# Table: electron affinity, minimum direct gap, energy above the bulk and mean nearest-neighbour distance of sheets that contain sulfur

Calculations with r2SCAN+D3(BJ)-ATM in the unnamed code gave the electron affinity, minimum direct gap, energy above the bulk and mean nearest-neighbour distance listed here. The table holds 9 sheets that contain sulfur.

```
crystal            form  electron affinity (eV)  minimum direct gap (eV)  energy above the bulk (J/m²)  mean nearest-neighbour distance (Å)
GaS        single layer                     3.7                    3.259                          0.21                                 2.33
WSeS           2 layers                     3.8                    1.781                          0.34                                 2.45
CaBiS2F    single layer                     4.0                    0.997                          0.51                                 2.49
WS2            2 layers                     4.0                    1.910                          0.33                                 2.41
MoSeS      single layer                     4.1                    1.675                          0.30                                 2.44
ZrS3       single layer                     4.8                    1.543                          0.29                                 2.34
SnS2           2 layers                     5.2                    2.149                          0.23                                 2.57
ZrHfS4         3 layers                     5.3                    1.464                          0.27                                 2.55
ZrHfSn2S8      2 layers                     5.3                    1.855                          0.25                                 2.54
```

The mean electron affinity is 5.1 eV for the 3 crystals that contain zirconium, and 4.1 eV for the others. Compare mean nearest-neighbour distance and electron affinity. In most cases, the crystal with the larger mean nearest-neighbour distance also has the larger electron affinity. WSeS and ZrS3 are one exception. The mean nearest-neighbour distance of WSeS is larger (2.45 Å against 2.34 Å). But its electron affinity is smaller (3.8 eV against 4.8 eV).